### Films that contain lithium, electron affinity and band gap

For 13 films that contain lithium, electron affinity and band gap were calculated with PBE in VASP 6.6.1, and the table gives the results.

| crystal | crystal structure | film | electron affinity (eV) | band gap (eV) |
|---|---|---|---|---|
| Li2Nb2SO5(10-11) | – | 9 Å, S at the surface | 4.504 | 2.47 |
| LiO2(001) | Pnnm | 5.3 Å | 4.262 | 0.38 |
| Li4CuAgSb2(11-20) | R3m | 9.2 Å | 3.219 | 0.29 |
| Li3As(110) | Fm-3m | 10.8 Å | 3.006 | 0.99 |
| LiCuH2(110) | I-42d | 9.0 Å | 2.576 | 1.65 |
| Li2HfN2(10-11) | P-3m1 | 10.0 Å | 2.277 | 1.17 |
| BaLi2Si(100) | Pmmn | 4.7 Å | 2.276 | 0.15 |
| LiAlO2(11-20) | R-3m | 12.7 Å | 2.273 | 3.56 |
| LiLaTiO4(100) | P4/nmm | 7.5 Å | 2.219 | 2.96 |
| LiCl(10-10) | wurtzite | 13.6 Å | 1.716 | 5.76 |
| LiHF2(11-20) | R-3m | 7.6 Å | 1.275 | 7.35 |
| LiH(110) | rock salt | 7.0 Å | 1.237 | 2.95 |
| Li2S(111) | antifluorite | 16.5 Å | 1.064 | 3.58 |

Where the electron affinity is larger, the band gap is mostly smaller. An exception is Li2Nb2SO5(10-11). Its electron affinity, 4.504 eV, is larger than that of BaLi2Si(100), 2.276 eV, but its band gap, 2.47 eV, is larger than the 0.15 eV of BaLi2Si(100). BaLi2Si(100) and LiAlO2(11-20) match in electron affinity (2.276 eV against 2.273 eV) but not in band gap (0.15 eV against 3.56 eV). LiHF2(11-20) has the largest band gap in the table, 7.35 eV. The smallest belongs to BaLi2Si(100), with 0.15 eV.